Crystals that contain gallium, calculated formation energy, longitudinal speed of sound and shear modulus

Calculations with PBE+D3 in SIESTA 5.4.2 gave the formation energy, longitudinal speed of sound and shear modulus shown here. The set covers 6 crystals that contain gallium.

| crystal | formation energy (eV/atom) | longitudinal speed of sound (km/s) | shear modulus (GPa) |
|---|---|---|---|
| Al3GaSb4 (P-43m) | -0.1758 | 4.62 | 30.94 |
| GaN (wurtzite) | -0.6707 | 7.43 | 107.51 |
| AlGaSbAs (P3m1) | -0.2721 | 4.76 | 33.95 |
| AlGaSbP (P3m1) | -0.2845 | 5.19 | 36.31 |
| AlGa2InO6 (R3) | -2.0568 | 7.16 | 90.61 |
| AlGa3Sb4 (P-43m) | -0.1711 | 4.28 | 30.61 |

The shear modulus rises with the longitudinal speed of sound in every single step of the sorted table. The longitudinal speed of sound spans from 4.28 km/s for AlGa3Sb4 to 7.43 km/s for GaN.